**Germanium-doped crystals: substitution energy, maximum gap near the Fermi level, change in volume per atom and distance to the site's neighbours**

For 10 germanium-doped crystals, the table gives substitution energy, maximum gap near the Fermi level, change in volume per atom and distance to the site's neighbours. The values come from PBEsol calculations that I run in the unnamed code.

```
crystal	crystal structure	defect	substitution energy (eV)	max. gap near the Fermi level (eV)	change in volume (%)	mean distance to neighbours (Å)
MgAlInO4	R3m	Ge-doped, cell of 28 atoms	4.9	2.08	2.4	1.91
NaAlO2	R-3m	Ge-doped, cell of 64 atoms	5.8	3.78	1.5	2.06
ZrSiO4	I4_1/amd	Ge-doped, cell of 36 atoms	3.8	4.67	1.3	1.73
GaAlN2	Cm	Ge-doped, cell of 36 atoms	2.6	2.69	1.1	1.91
ZrHfSi2O8	I-4m2	Ge-doped, cell of 48 atoms	3.8	4.72	1.0	1.74
Ag5PS4Cl2	Amm2	Ge-doped, cell of 48 atoms	0.4	1.22	0.7	2.23
InP	wurtzite	Ge-doped, cell of 36 atoms	1.4	0.44	0.6	2.58
Pb3O4	Pbam	Ge-doped, cell of 28 atoms	0.1	0.91	-0.1	2.43
SbO2	C2/c	Ge-doped, cell of 36 atoms	1.1	1.11	-0.3	1.94
CdTe	wurtzite	Ge-doped, cell of 36 atoms	2.8	0.44	-1.3	2.61
```

Of all the crystals here, Ge-doped NaAlO2 comes out with the highest substitution energy (5.8 eV), while Ge-doped Pb3O4 has the lowest (0.1 eV). The substitution energy and the change in volume per atom mostly go together. A higher substitution energy usually comes with a larger change in volume per atom. Against this tendency, Ge-doped CdTe has a higher substitution energy than Ge-doped Ag5PS4Cl2 (2.8 eV against 0.4 eV) and yet a smaller change in volume per atom (−1.3 % against 0.7 %).

These are neutral defects, and the energies count atoms as exchanged with the pure elements.